**Results for crystals of space group F-43m: band gap and formation energy**

The following table holds calculated values of the band gap and formation energy for 10 crystals of space group F-43m. The calculations were done with PBE in CP2K.

| crystal | band gap (eV) | formation energy (eV/atom) |
|---|---|---|
| Ni4GeS8 | 0.000 | -0.241 |
| VAlRe2 | 0.000 | -0.125 |
| TiTaNi4 | 0.000 | -0.301 |
| Cr4InCuS8 | 0.000 | -0.788 |
| Cr4GaCuS8 | 0.000 | -0.817 |
| InAlSb2 | 0.235 | -0.145 |
| Cr4AlCuS8 | 0.264 | -0.879 |
| CaZnRh4O8 | 0.775 | -1.124 |
| Hf5SiN8 | 1.162 | -1.601 |
| ZnAl4CdO8 | 3.091 | -2.479 |

A tendency can be seen for the formation energy to be lower where the band gap is larger. Against this tendency, InAlSb2 has a larger band gap than Cr4InCuS8 (0.235 eV against 0.000 eV) and still a higher formation energy (-0.145 eV/atom against -0.788 eV/atom).